Computed mean nearest-neighbour distance, effective electron mass and density across crystals that contain silicon

Using GPAW with PBE, the mean nearest-neighbour distance, effective electron mass and density were calculated for 18 crystals that contain silicon, and the table below gives the values. The mean atomic mass in the table is not a result of the calculations but follows from the formula.

| crystal | structure | mean nearest-neighbour distance (Å) | electron mass (mₑ) | mean atomic mass (u) | density (g/cm³) |
|---|---|---|---|---|---|
| Be2SiGeAs4 | I-4 | 2.3069 | 0.305 | 52.3 | 4.368 |
| HfSiSn2O8 | P-1 | 1.9157 | 0.297 | 47.7 | 7.551 |
| SiGeSn2O8 | Pmmm | 1.9394 | 0.204 | 38.8 | 5.976 |
| SnSiO4 | I4_1md | 1.8289 | 0.265 | 35.1 | 5.647 |
| HfSi4C5 | R3m | 1.9129 | 0.714 | 35.1 | 5.151 |
| Si3SnC4 | Amm2 | 1.9280 | 0.289 | 31.4 | 4.379 |
| ZnSiN2 | Pna2_1 | 1.8313 | 0.326 | 30.4 | 4.760 |
| Si3Ge3N8 | Pm | 1.7779 | 0.362 | 29.6 | 4.182 |
| TiSi2SnO8 | Pm | 1.8630 | 1.019 | 29.2 | 4.949 |
| SiGeO4 | Fmmm | 1.6670 | 0.502 | 27.5 | 2.264 |
| SiGeO4 | P2_1/c | 1.8032 | 0.327 | 27.5 | 5.107 |
| Si3C | P3 | 1.9458 | 0.459 | 24.1 | 2.671 |
| Si3GeO8 | Immm | 1.7954 | 0.389 | 23.7 | 4.617 |
| TiSiO4 | P321 | 1.7103 | 2.181 | 23.3 | 2.006 |
| Si5GeN8 | R-3m | 1.8328 | 0.335 | 23.2 | 4.385 |
| TiSi3O8 | Immm | 1.8036 | 1.529 | 21.7 | 4.095 |
| TiSiCO6 | P2 | 1.5165 | 2.561 | 20.4 | 2.485 |
| Si2N2O | Cmc2_1 | 1.6852 | 0.447 | 20.0 | 2.709 |

In most cases, a crystal with a larger effective electron mass has a lower mean atomic mass. Compared with SiGeO4 (P2_1/c), HfSi4C5 has the larger effective electron mass (0.714 mₑ against 0.327 mₑ). Even so, its mean atomic mass is higher: 35.1 u against 27.5 u. A mean effective electron mass of 1.823 mₑ is found for the 4 crystals that contain titanium, compared with 0.373 mₑ for the others. The effective electron mass spans from 0.204 mₑ for SiGeSn2O8 up to 2.561 mₑ for TiSiCO6.